# Calculated mean nearest-neighbour distance and density of crystals that contain carbon

MEAM calculations performed in LAMMPS 22 Jul 2025 provide the mean nearest-neighbour distance and density of the 18 crystals that contain carbon collected here. No calculation is needed for the mean atomic mass, which follows from the composition given by the formula.

| crystal | structure | mean atomic mass (u) | mean nearest-neighbour distance (Å) | density (g/cm³) |
|---|---|---|---|---|
| Nb4C3 | R-3m | 58.2 | 2.281 | 7.498 |
| Nb4C3 | R3m | 58.2 | 2.265 | 7.473 |
| NbC | rock salt | 52.5 | 2.280 | 7.350 |
| NbC | P6_3/mmc | 52.5 | 2.283 | 7.292 |
| TiC | rock salt | 29.9 | 2.210 | 4.606 |
| Si7C | R3 | 26.1 | 2.086 | 2.775 |
| Si7C | P-4m2 | 26.1 | 2.227 | 2.466 |
| Si7C | P-43m | 26.1 | 2.169 | 2.461 |
| Si4C | C2/m | 24.9 | 2.036 | 2.597 |
| Si3C | P-4m2 | 24.1 | 2.096 | 2.621 |
| Si3C | Pmn2_1 | 24.1 | 1.988 | 2.641 |
| SiC | P6_3mc | 20.0 | 1.886 | 3.216 |
| SiC | Iba2 | 20.0 | 1.782 | 3.441 |
| SiC | zinc blende | 20.0 | 1.888 | 3.214 |
| SiC | wurtzite | 20.0 | 1.885 | 3.217 |
| SiC | P3m1 | 20.0 | 1.886 | 3.216 |
| SiC | Pmm2 | 20.0 | 1.800 | 3.153 |
| Si2C3 | I-4m2 | 18.4 | 1.790 | 3.377 |

Mean atomic mass and mean nearest-neighbour distance are positively correlated in this set: crystals whose mean atomic mass is higher mostly have a larger mean nearest-neighbour distance. Compared with NbC (P6_3/mmc), Nb4C3 (R3m) combines a higher mean atomic mass (58.2 u versus 52.5 u) with a smaller mean nearest-neighbour distance (2.265 Å versus 2.283 Å), contrary to the tendency stated above.